The table lists the electron affinity and ionisation energy of 9 sheets that contain sulfur, as calculated with HSEsol in VASP. The calculations were performed on structures relaxed in advance with PBE+D3(BJ).

```
crystal                form  electron affinity (eV)  ionisation energy (eV)
BiSbS3             2 layers                    4.90                     6.2
ZrSnS4             2 layers                    6.29                     7.2
InS                3 layers                    4.55                     6.5
WMoS4          single layer                    3.88                     6.3
WS2      parallel, S over S                    3.72                     6.0
Bi2S2O         single layer                    4.15                     5.4
PtS2               3 layers                    4.84                     5.9
HfSeS          single layer                    4.95                     6.4
ZrS2     parallel, S over S                    5.23                     7.0
```

The largest electron affinity in the table is found for ZrSnS4 (6.29 eV), the smallest for WS2 (3.72 eV). Where the electron affinity is larger, the ionisation energy is usually higher too. Not all crystals follow this pattern. For PtS2, the electron affinity is 4.84 eV and thus larger than the 3.88 eV of WMoS4, while the ionisation energy of PtS2 (5.9 eV) is lower than that of WMoS4 (6.3 eV).